For 6 crystals that contain sulfur, the table gives the minimum direct gap and shear modulus as calculated with revPBE+D3(BJ) in CP2K. These calculations say nothing about whether all the crystals can be made. Some of them exist only on paper.

| crystal | minimum direct gap (eV) | shear modulus (GPa) |
|---|---|---|
| Zn2SeS (P-4m2) | 1.78 | 29.0 |
| CdS (zinc blende) | 1.23 | 13.7 |
| Cd2SeS (P-4m2) | 0.89 | 12.9 |
| Zn2Cd3SeS4 (R3m) | 0.72 | 17.5 |
| Cd2HgSe2S (I-4m2) | 0.24 | 12.2 |
| Cd3Hg2SeS4 (R3m) | 0.18 | 12.4 |

No crystal in the table exceeds the shear modulus of Zn2SeS (29.0 GPa), and none falls below that of Cd2HgSe2S (12.2 GPa). As a tendency, crystals whose minimum direct gap is larger also have a higher shear modulus. The tendency does not hold for CdS and Zn2Cd3SeS4: the minimum direct gap of CdS is larger (1.23 eV against 0.72 eV), but its shear modulus, 13.7 GPa, is lower than that of Zn2Cd3SeS4, 17.5 GPa.